**Substitution energy, distance to the site's neighbours, change in volume per atom and density of states near the Fermi level for point defects in crystals that contain nitrogen**

Calculated substitution energy, distance to the site's neighbours, change in volume per atom and density of states near the Fermi level of 11 point defects in crystals that contain nitrogen are given below. Method: PBEsol. Program: unnamed code.

| crystal | crystal structure | defect | substitution energy (eV) | mean distance to neighbours (Å) | change in volume (%) | DOS within 0.4 eV of the Fermi level (states/eV per atom) |
|---|---|---|---|---|---|---|
| WN | WC type | Sr-doped, cell of 36 atoms | -0.2 | 2.3685 | 3.13 | 0.4 |
| ScN | rock salt | Ca-doped, cell of 54 atoms | 3.5 | 2.3374 | 0.95 | 0.1 |
| Zr2Hf2CN3 | R3m | B-doped, cell of 32 atoms | 2.7 | 2.3142 | 1.20 | 0.3 |
| HfTi4N5 | R-3m | P-doped, cell of 40 atoms | 3.7 | 2.3035 | 2.92 | 0.4 |
| MoN | P6_3mc | Sn-doped, cell of 32 atoms | 4.9 | 2.2976 | 1.78 | 0.5 |
| Zr3NbN4 | Cmmm | C-doped, cell of 32 atoms | 1.6 | 2.2453 | 0.50 | 0.3 |
| CrMo3N4 | P-3m1 | In-doped, cell of 32 atoms | 4.0 | 2.2139 | 3.04 | 0.5 |
| TaN | WC type | Ti-doped, cell of 36 atoms | -0.6 | 2.2105 | -0.53 | 0.2 |
| Ti2CN | R-3m | O-doped, cell of 28 atoms | -1.8 | 2.1827 | 0.25 | 0.3 |
| TiTaCN | R3m | B-doped, cell of 28 atoms | 0.6 | 2.1774 | 0.62 | 0.3 |
| Sr3MnN3 | P6_3/m | B-doped, cell of 28 atoms | 3.0 | 1.7983 | 2.24 | 0.4 |

In most cases, the larger the change in volume per atom, the higher the density of states near the Fermi level. Against the tendency: change in volume per atom 0.95 % for Ca-doped ScN and 0.25 % for O-doped Ti2CN, density of states near the Fermi level 0.1 states/eV per atom and 0.3 states/eV per atom. The density of states near the Fermi level of Ca-doped ScN is thus lower despite its larger change in volume per atom.

The defects are neutral. Energies refer to atoms exchanged with the pure elements.